## Calculated Poisson's ratio and Young's modulus for crystals of space group P2/m

The following table gives the Poisson's ratio and Young's modulus of 14 crystals of space group P2/m. The values are results of PBEsol calculations carried out in the unnamed code.

| crystal | Poisson's ratio | Young's modulus (GPa) |
|---|---|---|
| BaSrMg4Sb4 | 0.230 | 65 |
| SrEuMg4Sb4 | 0.228 | 68 |
| Sn4Te2SeS | 0.253 | 78 |
| TiNbMo2 | 0.373 | 157 |
| TiTaMo2 | 0.366 | 171 |
| NaScZn4N4 | 0.242 | 203 |
| Nb2VRe | 0.339 | 227 |
| TaMoAs4 | 0.245 | 230 |
| NbMo3 | 0.312 | 289 |
| NbWMo2 | 0.307 | 308 |
| ReW3 | 0.302 | 401 |
| HfNbMo2N4 | 0.257 | 486 |
| ZrHfMo2N4 | 0.232 | 499 |
| WMo3N4 | 0.234 | 621 |

No clear relation between the Poisson's ratio and the Young's modulus appears in this table. For the 5 crystals that contain niobium, the mean Poisson's ratio comes to 0.318. The remaining crystals average 0.259.